Below are the mean nearest-neighbour distance and density of states near the Fermi level of 9 films with (111) faces. They were calculated with RPBE. The program was Quantum ESPRESSO 7.5.

```
crystal,crystal structure,film,mean nearest-neighbour distance (Å),DOS within 0.2 eV of the Fermi level (states/eV per atom)
Ni2Au(111),–,"7 Å, Ni at the surface",2.69,2.2
Cu2Au(111),–,"7 Å, Cu at the surface",2.74,0.4
Ag2Au(111),–,"7 Å, Ag at the surface",2.89,0.3
Au(111),–,"7 Å, Au at the surface",2.89,0.3
ZrTi(111),–,"10 Å, Ti at the surface",2.95,1.5
Ag(111),fcc,4.8 Å,2.96,0.3
ZrTa(111),–,"10 Å, Ta at the surface",2.99,1.8
ZrHf(111),–,"10 Å, Hf at the surface",3.08,1.7
Zr(111),–,"10 Å, Zr at the surface",3.13,1.8
```

No crystal in the table has a mean nearest-neighbour distance above that of Zr(111), which is 3.13 Å. None has a mean nearest-neighbour distance below that of Ni2Au(111), which is 2.69 Å. In this table, the mean nearest-neighbour distance and the density of states near the Fermi level show no clear relation. The mean nearest-neighbour distance is almost equal for ZrTi(111) (2.95 Å) and Ag(111) (2.96 Å). The density of states near the Fermi level is not. It is 1.5 states/eV per atom for ZrTi(111) and 0.3 states/eV per atom for Ag(111).